## Change in volume per atom, maximum gap near the Fermi level and distance to the site's neighbours across molybdenum-doped crystals

Table entries give the change in volume per atom, maximum gap near the Fermi level and distance to the site's neighbours for 9 molybdenum-doped crystals. These values come from PBEsol calculations carried out in VASP.

| crystal | crystal structure | defect | change in volume (%) | max. gap near the Fermi level (eV) | mean distance to neighbours (Å) |
|---|---|---|---|---|---|
| Al3GaO6 | R3 | Mo-doped, cell of 40 atoms | 2.55 | 3.001 | 2.070 |
| Li2NbAsO6 | R3 | Mo-doped, cell of 40 atoms | 0.38 | 2.191 | 1.956 |
| LiTaO3 | Cmcm | Mo-doped, cell of 30 atoms | −0.28 | 2.277 | 1.922 |
| MgAg2SnS4 | I-4 | Mo-doped, cell of 32 atoms | −1.30 | 0.617 | 2.290 |
| CdS | zinc blende | Mo-doped, cell of 32 atoms | −0.91 | 1.286 | 2.316 |
| CdSiP2 | I-42d | Mo-doped, cell of 40 atoms | −0.94 | 0.533 | 2.336 |
| ZnS | P6_3mc | Mo-doped, cell of 36 atoms | 0.30 | 1.534 | 2.319 |
| LiNbO3 | R3c | Mo-doped, cell of 40 atoms | −0.42 | 2.534 | 1.955 |
| NbCoPb | half-Heusler | Mo-doped, cell of 24 atoms | −0.42 | 0.898 | 2.558 |

In general, the maximum gap near the Fermi level rises with the change in volume per atom, though not in every case. The tendency does not hold for Mo-doped ZnS and Mo-doped LiNbO3: Mo-doped ZnS has the larger change in volume per atom, 0.30 % against −0.42 %, but a smaller maximum gap near the Fermi level, 1.534 eV against 2.534 eV. The maximum gap near the Fermi level ranges from 0.533 eV for Mo-doped CdSiP2 to 3.001 eV for Mo-doped Al3GaO6. A mean maximum gap near the Fermi level of 2.501 eV is found for the 4 crystals that contain oxygen. The rest of the table gives a mean of 0.974 eV.